# Volume per atom and density across crystals that contain copper

Below are 12 crystals that contain copper. The volume per atom and density shown for them are AM05 results from SIESTA. Keep in mind that the mean atomic mass is not computed. It is fixed by the formula.

| crystal | structure | volume per atom (Å³) | mean atomic mass (u) | density (g/cm³) |
|---|---|---|---|---|
| KLi2CuO2 | I4mm | 13.27 | 24.8 | 3.10 |
| Al2Cu | antifluorite | 15.73 | 39.2 | 4.13 |
| NaCu4S4 | P-3m1 | 16.34 | 45.0 | 4.58 |
| AlCu | R-3m | 13.26 | 45.3 | 5.67 |
| TiCu | Cmcm | 13.71 | 55.7 | 6.75 |
| InCuW2O8 | C2/c | 11.61 | 56.2 | 8.03 |
| CaCuAs | P6_3/mmc | 19.63 | 59.5 | 5.04 |
| CuInS2 | I-42d | 21.29 | 60.6 | 4.73 |
| Cu2Ag | P4/nmm | 13.72 | 78.3 | 9.48 |
| Cu2PbS2 | I4/mmm | 17.51 | 79.7 | 7.56 |
| InCu2Sb | P-6m2 | 18.62 | 90.9 | 8.11 |
| CuPt3 | Cmmm | 14.11 | 162.2 | 19.09 |

Now compare the mean atomic mass with the density. Crystals whose mean atomic mass is higher mostly have a higher density too. This is a tendency, not a strict rule. Not every pair follows this. For CuInS2, the mean atomic mass is 60.6 u, above the 55.7 u of TiCu. But the density of CuInS2 is 4.73 g/cm³, which is lower than the 6.75 g/cm³ of TiCu.

CuInS2 has the heavier atoms, yet it is less dense than TiCu. The reason is that its atoms take up more room. Its volume per atom is 21.29 Å³, against 13.71 Å³ for TiCu. Density is mean atomic mass over volume per atom. So the extra volume outweighs the extra mass. CuPt3 has the highest density here, 19.09 g/cm³. KLi2CuO2 has the lowest, 3.10 g/cm³.